**The minimum direct gaps of crystals of space group R3m that contain sulfur**

Using Quantum ESPRESSO 7.5 at the LDA level, we calculated the minimum direct gaps of 10 crystals of space group R3m that contain sulfur. The table summarizes the results. The structures used here were obtained from an earlier relaxation with r2SCAN. Unlike the other columns, the mean atomic mass comes directly from the formula, not from the calculations. Calculations of this kind do not establish whether all of these crystals can be synthesised, and some exist only on paper.

```
crystal     minimum direct gap (eV)  mean atomic mass (u)
Al4CdAs4S                       1.3                  55.2
ZnS                             1.9                  48.7
Ga4CdAs4S                       0.2                  72.3
MgZn2S3                         2.1                  41.9
ZnCd4Se2S3                      0.3                  76.9
Zn2HgS3                         0.5                  71.3
Zn2BeS3                         2.6                  39.3
HgPbS2                          0.6                 118.0
MgGaInS4                        0.9                  48.2
Tl3AsS3                         1.0                 112.0
```

In most cases, the minimum direct gap is smaller where the mean atomic mass is higher. The trend does not hold for HgPbS2 and Ga4CdAs4S. Although the mean atomic mass of HgPbS2 is higher (118.0 u versus 72.3 u), its minimum direct gap, 0.6 eV, is larger than that of Ga4CdAs4S, 0.2 eV. Among these crystals, the minimum direct gap of Zn2BeS3 is largest, at 2.6 eV. That of Ga4CdAs4S is smallest, at 0.2 eV. Although ZnS and MgGaInS4 share almost the same mean atomic mass (48.7 u, 48.2 u), their minimum direct gaps differ clearly, at 1.9 eV and 0.9 eV. The mean minimum direct gap is 0.6 eV among the 3 crystals that contain cadmium and 1.4 eV among the others.